For each of 16 point defects in crystals that contain oxygen, the table gives the maximum atomic spin moment and density of states near the Fermi level as calculated with PBE in SIESTA 5.4.2. Before these calculations, I relaxed the crystal structures with PBEsol.

| crystal | crystal structure | defect | max. spin moment of an atom (μB) | DOS within 0.4 eV of the Fermi level (states/eV per atom) |
|---|---|---|---|---|
| MnInO3 | P6_3/mmc | Mn vacancy, cell of 29 atoms | 3.4 | 0.11 |
| VMnO4 | Cmmm | 12.5% Ti | 2.7 | 0.35 |
| HfVO4 | Cmmm | In-doped, cell of 24 atoms | 0.9 | 0.30 |
| Al2NiO4 | spinel | Ni vacancy, cell of 27 atoms | 1.8 | 0.28 |
| Sr2TiMoO6 | I4/m | Fe-doped, cell of 40 atoms | 3.6 | 0.29 |
| LaFeO3 | R-3c | 25% Cd | 2.9 | 0.45 |
| TiVO4 | Cmmm | Cr-doped, cell of 24 atoms | 2.4 | 0.33 |
| MnO | rock salt | O interstitial, cell of 33 atoms | 4.3 | 0.56 |
| Fe3O4 | Fd-3m | Al-doped, cell of 28 atoms | 3.9 | 0.55 |
| Ba2MnFeO6 | P4/mmm | 8.33% F | 3.1 | 0.28 |
| VO2 | P4_2/mnm | Ru-doped, cell of 24 atoms | 0.9 | 0.48 |
| MnO2 | rutile | Sn-doped, cell of 24 atoms | 2.6 | 0.18 |
| Sc2FeSO3 | P-6m2 | Sb-doped, cell of 28 atoms | 3.6 | 0.25 |
| LiMg6MnO8 | P4/mmm | Cl-doped, cell of 32 atoms | 4.0 | 0.07 |
| Ba2Mn3As2O2 | I-4m2 | Ge-doped, cell of 36 atoms | 3.9 | 0.29 |
| Mg6ZnCrO8 | P4/mmm | N-doped, cell of 32 atoms | 3.2 | 0.04 |

In this set, the O interstitial in MnO has the highest density of states near the Fermi level and N-doped Mg6ZnCrO8 the lowest density of states near the Fermi level, with values of 0.56 states/eV per atom and 0.04 states/eV per atom. Knowing the maximum atomic spin moment of a crystal in this set says little about its density of states near the Fermi level.